Calculated Young's modulus and volume per atom of crystals of three elements

The table below lists the Young's modulus and volume per atom of 10 crystals of three elements. All values were calculated with PBEsol in VASP.

```json
[
  {"crystal": "CaSn3S4", "structure": "Pm-3m", "Young's modulus (GPa)": 82.09, "volume per atom (Å³)": 23.4},
  {"crystal": "LiGaS2", "structure": "P-3m1", "Young's modulus (GPa)": 81.11, "volume per atom (Å³)": 16.1},
  {"crystal": "HfTaSi2", "structure": "P4/mmm", "Young's modulus (GPa)": 157.70, "volume per atom (Å³)": 17.5},
  {"crystal": "Zn6Se5S", "structure": "P3m1", "Young's modulus (GPa)": 75.65, "volume per atom (Å³)": 21.9},
  {"crystal": "HfCr3N4", "structure": "Pm-3m", "Young's modulus (GPa)": 419.21, "volume per atom (Å³)": 9.5},
  {"crystal": "ZrTiAg", "structure": "P4/nmm", "Young's modulus (GPa)": 115.94, "volume per atom (Å³)": 18.5},
  {"crystal": "Mg2Be9Ga", "structure": "P-62m", "Young's modulus (GPa)": 145.55, "volume per atom (Å³)": 11.1},
  {"crystal": "MgHgTe2", "structure": "P3m1", "Young's modulus (GPa)": 32.77, "volume per atom (Å³)": 34.0},
  {"crystal": "Li4Br3Cl", "structure": "Pm-3m", "Young's modulus (GPa)": 49.00, "volume per atom (Å³)": 19.0},
  {"crystal": "Y2TlAg", "structure": "Heusler", "Young's modulus (GPa)": 76.65, "volume per atom (Å³)": 24.7}
]
```

- In most cases, a higher Young's modulus goes together with a smaller volume per atom.
- One exception: CaSn3S4 has a higher Young's modulus than Li4Br3Cl (82.09 GPa against 49.00 GPa), while the volume per atom of CaSn3S4 is larger (23.4 Å³ against 19.0 Å³).
- The highest Young's modulus in the table belongs to HfCr3N4 (419.21 GPa), and the lowest belongs to MgHgTe2 (32.77 GPa).